The table below lists the ionisation energy, minimum direct gap and electron affinity of 10 films with (110) faces, all calculated with HSE06@PBE in GPAW. The structures used here are not relaxed with the present method but had been relaxed earlier with r2SCAN.

| crystal | crystal structure | film | ionisation energy (eV) | minimum direct gap (eV) | electron affinity (eV) |
|---|---|---|---|---|---|
| PbS(110) | rock salt | 12.5 Å | 4.925 | 1.700 | 3.229 |
| Sr2SeS(110) | P4/mmm | 6.2 Å | 5.240 | 3.684 | 1.555 |
| Cs2IBr(110) | P4/mmm | 15.5 Å | 5.802 | 4.587 | 1.227 |
| Li2S(110) | antifluorite | 8.1 Å | 6.084 | 4.515 | 1.569 |
| Si3Ge(110) | Pmma | 4.1 Å, H-capped | 6.160 | 3.762 | 2.766 |
| BeS(110) | zinc blende | 10.3 Å | 7.118 | 4.500 | 3.171 |
| SnS2(110) | I-42d | 7.8 Å | 7.275 | 2.740 | 4.542 |
| ZnO(110) | P4_2/mnm | 13.7 Å | 7.372 | 2.709 | 4.663 |
| LiCl(110) | rock salt | 7.2 Å | 7.796 | 6.387 | 1.408 |
| Rb2SiF6(110) | Fm-3m | 9.2 Å | 9.876 | 8.642 | 1.234 |

The minimum direct gap spans a range from 1.700 eV for PbS(110) up to 8.642 eV for Rb2SiF6(110). Crystals with a larger electron affinity tend to have a smaller minimum direct gap, though the rule is not without exceptions. Compare BeS(110) with Sr2SeS(110). The electron affinity is 3.171 eV for BeS(110) and 1.555 eV for Sr2SeS(110), so that of BeS(110) is larger. Even so, the minimum direct gap of BeS(110), 4.500 eV, is larger than that of Sr2SeS(110), 3.684 eV. For Cs2IBr(110) the electron affinity is 1.227 eV, for Rb2SiF6(110) it is 1.234 eV, hardly different. The minimum direct gap of the two, 4.587 eV and 8.642 eV, differs clearly. The 5 crystals that contain sulfur have a mean minimum direct gap of 3.428 eV, the others one of 5.217 eV.